Calculations with PBEsol in Quantum ESPRESSO supply the mean nearest-neighbour distance and work function of 16 films that contain indium, and the table collects the results.

| crystal | crystal structure | film | mean nearest-neighbour distance (Å) | work function (eV) |
|---|---|---|---|---|
| InGe2(0001) | – | 8 Å, Ge at the surface | 3.011 | 4.580 |
| La2Al3In3(0001) | – | 9 Å, In at the surface | 2.947 | 3.698 |
| InTe(110) | rock salt | 4.4 Å | 2.932 | 4.617 |
| TiIn(110) | P4/mmm | 10.5 Å | 2.901 | 4.168 |
| InAg2(0001) | – | 8 Å, Ag at the surface | 2.833 | 4.280 |
| In2Au3Sb(010) | C2/m | 5.2 Å | 2.827 | 4.472 |
| In3Ag2(10-10) | P-3m1 | 12.2 Å | 2.812 | 4.245 |
| InAg(110) | – | 10 Å, Ag at the surface | 2.801 | 4.260 |
| InAu(110) | – | 10 Å, Au at the surface | 2.731 | 4.742 |
| Zn2InCdPt4(110) | – | 8 Å, In at the surface | 2.656 | 4.674 |
| In2CuAu(10-10) | P-3m1 | 3.6 Å | 2.605 | 4.115 |
| La2InNi2(100) | P4/mbm | 3.8 Å | 2.498 | 2.490 |
| In3As2N(110) | – | 13 Å, N at the surface | 2.395 | 4.535 |
| YInN2(110) | P4/mmm | 4.8 Å | 2.267 | 3.626 |
| Y2Sc2InN5(100) | C2/m | 4.8 Å | 2.047 | 3.739 |
| InCu3O2(0001) | R-3m | 9.8 Å | 1.917 | 4.643 |

The work function ranges from 2.490 eV for La2InNi2(100) up to 4.742 eV for InAu(110), so these two crystals mark the smallest and the largest work function in the table. The work function does not appear to follow the mean nearest-neighbour distance in any clear way for these crystals. Although La2Al3In3(0001) and InTe(110) hardly differ in mean nearest-neighbour distance (2.947 Å and 2.932 Å), they are clearly apart in work function, the values being 3.698 eV for La2Al3In3(0001) and 4.617 eV for InTe(110).